For 17 crystals of space group R3m, we calculated the mean nearest-neighbour distance and density with r2SCAN, using VASP 6.6.1. The results are collected in the table that follows. One column is different in kind: the mean atomic mass is simply worked out from the formula of each crystal.

```
crystal     mean atomic mass (u)  mean nearest-neighbour distance (Å)  density (g/cm³)
SnTe                         123                               3.0829              6.3
AgAsSe2                       85                               2.7488              6.5
CdHgTeSe                     130                               2.7212              6.7
CsGeCl3                       62                               2.6690              3.2
Zn4PbTe4Se                   106                               2.6392              5.8
Y2MgP2Br2                     61                               2.6229              3.5
AlGaAsP                       51                               2.3892              3.9
ZrMoSiC                       57                               2.3024              6.5
ScGaIn2N4                     50                               2.2445              7.2
ZrMoCN                        53                               2.2129              7.8
Ta3NbC3                       96                               2.1962             12.8
ZrHfAl4C5                     40                               2.0821              5.6
MgCdO2                        42                               2.0216              5.0
ZnCdO2                        52                               2.0207              6.2
Ga6InN7                       45                               1.9552              6.2
B4Sb2PN                       41                               1.9296              5.0
MgTiO3                        24                               1.8711              3.4
```

No crystal here exceeds SnTe in mean nearest-neighbour distance, which reaches 3.0829 Å, and none falls below MgTiO3, at 1.8711 Å. There is a general tendency in the table for a larger mean nearest-neighbour distance to go along with a higher mean atomic mass. One exception is AlGaAsP. Its mean nearest-neighbour distance of 2.3892 Å is larger than the 2.1962 Å of Ta3NbC3, but its mean atomic mass, at 51 u, is lower than that of Ta3NbC3, at 96 u. A further exception appears with ZrHfAl4C5 and Ga6InN7. The mean nearest-neighbour distance of ZrHfAl4C5 is larger, at 2.0821 Å compared with 1.9552 Å for Ga6InN7, but its mean atomic mass, 40 u, is lower than that of Ga6InN7, which is 45 u. AgAsSe2 and CdHgTeSe are a near match in mean nearest-neighbour distance (2.7488 Å and 2.7212 Å) but not in mean atomic mass, which is 85 u for AgAsSe2 and 130 u for CdHgTeSe.